# Calculated maximum atomic spin moment and work function of films with (001) faces that contain germanium

Quantum ESPRESSO calculations with PBEsol gave the maximum atomic spin moment and work function of the 10 films with (001) faces that contain germanium tabulated below.

| crystal | crystal structure | film | max. spin moment of an atom (μB) | work function (eV) |
|---|---|---|---|---|
| MnGe(001) | P2_13 | 7.0 Å | 2.863 | 4.4 |
| MgMn2GaGe2(001) | – | 13 Å, Ga at the surface | 2.171 | 4.8 |
| MgMn2AlGe2(001) | – | 13 Å, Al at the surface | 2.094 | 4.7 |
| MgMn2CdGe2(001) | – | 13 Å, Cd at the surface | 2.057 | 4.1 |
| MnAlGe(001) | P4/nmm | 11.7 Å | 2.035 | 4.6 |
| MgMnGe(001) | – | 13 Å, Mg at the surface | 2.026 | 3.6 |
| Fe2SiGe(001) | P2_1 | 4.5 Å | 2.012 | 4.6 |
| VPt4Si2Ge(001) | – | 7 Å, V at the surface | 1.919 | 4.7 |
| CrAl2FeGe2(001) | P-4m2 | 17.2 Å | 1.797 | 4.5 |
| CrGe(001) | P2_13 | 4.7 Å | 0.001 | 4.5 |

- MnGe(001) has the largest maximum atomic spin moment in the table (2.863 μB), CrGe(001) the smallest maximum atomic spin moment (0.001 μB).
- The maximum atomic spin moment and the work function show no clear relation in this table.
- Averaged over the 6 crystals that contain manganese, the maximum atomic spin moment is 2.208 μB. Over the others it is 1.432 μB.